Calculated minimum optical phonon frequency, transverse speed of sound and refractive index of crystals of space group Cmmm

For 8 crystals of space group Cmmm we list here the minimum optical phonon frequency, transverse speed of sound and refractive index, which were obtained from calculations with PBEsol, carried out in VASP 6.6.1.

```
crystal    min. optical phonon at Γ (cm⁻¹)  transverse speed of sound (km/s)  long-wavelength refractive index
TiSnO4                                 −96                               4.2                              2.41
YNbO4                                 −180                               3.9                              2.31
TiGe2SnO8                              125                               4.4                              2.28
ZrGeO4                                 123                               4.3                              2.22
Hf2SiGeO8                               59                               4.0                              2.13
Ca3ZnO4                                −32                               3.7                              2.06
SiGe2SnO8                              148                               4.7                              2.06
SnSiO4                                 135                               4.7                              2.02
```

The transverse speed of sound broadly follows the minimum optical phonon frequency, so that crystals whose minimum optical phonon frequency is higher tend to have a transverse speed of sound that is higher too. The tendency does not hold everywhere. Compared with TiSnO4, Hf2SiGeO8 has the higher minimum optical phonon frequency (59 cm⁻¹ against −96 cm⁻¹) but a transverse speed of sound that is lower, 4.0 km/s against 4.2 km/s. Negative values in the phonon table are to be read as imaginary frequencies, which signal that the structure in this form does not correspond to a stable arrangement. These results do not establish that each crystal can be made, since calculations of this kind cannot show that. Some of the crystals exist only on paper.